# Calculated substitution energy, maximum gap near the Fermi level and maximum atomic spin moment for tin-doped crystals

For 9 tin-doped crystals, the substitution energy, maximum gap near the Fermi level and maximum atomic spin moment were calculated with r2SCAN using VASP, and the results are collected in the table below.

| crystal | crystal structure | defect | substitution energy (eV) | max. gap near the Fermi level (eV) | max. spin moment of an atom (μB) |
|---|---|---|---|---|---|
| NaH | rock salt | Sn-doped, cell of 32 atoms | 3.72 | 2.0 | 0.2 |
| ScAlO3 | R3c | Sn-doped, cell of 40 atoms | 7.05 | 3.6 | 0.3 |
| CdSe | wurtzite | Sn-doped, cell of 36 atoms | 3.67 | 0.3 | 0.5 |
| LaAsO4 | I4_1/a | Sn-doped, cell of 24 atoms | 2.28 | 4.4 | 0.1 |
| MnGa2S4 | I-4 | Sn-doped, cell of 35 atoms | 1.86 | 1.0 | 4.4 |
| Ca2Nb2O7 | Fd-3m | Sn-doped, cell of 44 atoms | 5.23 | 2.7 | 0.2 |
| CdSb2O6 | P-31m | Sn-doped, cell of 27 atoms | 1.87 | 2.2 | 0.1 |
| LiIO3 | P6_3 | Sn-doped, cell of 30 atoms | −0.19 | 2.9 | 0.2 |
| ZnSe | wurtzite | Sn-doped, cell of 36 atoms | 4.08 | 0.3 | 0.5 |

As the maximum gap near the Fermi level becomes larger, the maximum atomic spin moment mostly becomes smaller, with some exceptions. Sn-doped ScAlO3 and Sn-doped CdSb2O6 go against this tendency. The maximum gap near the Fermi level is larger for Sn-doped ScAlO3 (3.6 eV) than for Sn-doped CdSb2O6 (2.2 eV), whereas the maximum atomic spin moment of Sn-doped ScAlO3, 0.3 μB, is larger than that of Sn-doped CdSb2O6, 0.1 μB. Of the crystals in the table, 5 contain oxygen. Their mean maximum gap near the Fermi level is 3.2 eV, whereas that of the rest is 0.9 eV. The defects considered here carry no charge. Their energies are given for atoms exchanged with the pure elements.